## Ionisation energy and electron affinity of films that contain magnesium

This entry gives ionisation energy and electron affinity for 14 films that contain magnesium. The values come from HSE06 calculations in VASP. Relaxation of the structures was done earlier, with PBE.

| crystal | crystal structure | film | ionisation energy (eV) | electron affinity (eV) |
|---|---|---|---|---|
| LiMgH3(11-20) | R3c | 7.4 Å | 6.063 | 2.102 |
| MgZrN2(11-20) | R-3m | 8.0 Å | 4.354 | 2.599 |
| MgSiO3(11-20) | R3c | 9.8 Å | 7.731 | 2.680 |
| Mg2ZnO3(001) | – | 9 Å, Mg at the surface | 5.452 | 2.701 |
| Mg5Te2S3(100) | I-4m2 | 6.4 Å | 5.739 | 2.992 |
| CaMg2BiAs(11-20) | – | 10 Å, As at the surface | 4.160 | 3.028 |
| Mg6SiGeSn(100) | Imm2 | 4.6 Å | 3.994 | 3.053 |
| MgZnO2(11-20) | P3m1 | 9.9 Å | 6.918 | 3.252 |
| CaMg2Bi2(11-20) | – | 10 Å, Bi at the surface | 4.384 | 3.305 |
| Mg2GeSe3(11-20) | P-3m1 | 3.9 Å | 6.298 | 3.344 |
| MgCdS2(11-20) | P3m1 | 8.2 Å | 7.007 | 3.505 |
| Mg2AsI(11-20) | R3m | 8.8 Å | 5.537 | 3.534 |
| MgCd2Te3(11-20) | P3m1 | 9.3 Å | 6.005 | 3.545 |
| MgMnS2(010) | Cm | 7.3 Å | 6.190 | 3.691 |

The largest electron affinity is that of MgMnS2(010), at 3.691 eV. The smallest electron affinity is that of LiMgH3(11-20), at 2.102 eV. No clear trend connects ionisation energy with electron affinity for these crystals. LiMgH3(11-20) and MgCd2Te3(11-20) have nearly the same ionisation energy, 6.063 eV and 6.005 eV. Their electron affinity differs clearly: 2.102 eV for LiMgH3(11-20), 3.545 eV for MgCd2Te3(11-20).